### Formation energy and volume per atom for a set of crystals that contain bromine

We report the formation energy and volume per atom of 10 crystals that contain bromine. The values were obtained from LDA calculations in GPAW.

| crystal | structure | formation energy (eV/atom) | volume per atom (Å³) |
|---|---|---|---|
| Mg2GePBr3 | P4/mmm | −1.01 | 22.21 |
| Zn2AsBr | P3m1 | −0.38 | 23.50 |
| Mg2SbBr | R3m | −0.66 | 30.69 |
| Li4BrN | R-3m | −0.97 | 13.00 |
| Ga4As2BrCl | Pm | −0.32 | 26.01 |
| TaAsBr | P-3m1 | −0.55 | 19.73 |
| CsPbBr3 | cubic perovskite | −1.51 | 38.23 |
| Cs2Ge2IBr3Cl2 | P1 | −1.41 | 31.43 |
| Ca4SiBr4 | P-43m | −1.49 | 32.97 |
| Cs2Pb2Br3Cl3 | Cm | −1.59 | 36.15 |

The volume per atom mostly decreases as the formation energy increases, so a higher formation energy usually means a smaller volume per atom. A departure from this pattern appears for Ga4As2BrCl and Li4BrN. The formation energy is higher for Ga4As2BrCl (−0.32 eV/atom) than for Li4BrN (−0.97 eV/atom), yet the volume per atom is larger for Ga4As2BrCl (26.01 Å³) than for Li4BrN (13.00 Å³). The 3 crystals that contain caesium have a mean volume per atom of 35.27 Å³, compared with 24.02 Å³ for the others. Across the table, the volume per atom spans from 13.00 Å³ for Li4BrN up to 38.23 Å³ for CsPbBr3. Calculations of this kind do not show whether all of these crystals can be made. Some of them exist only on paper.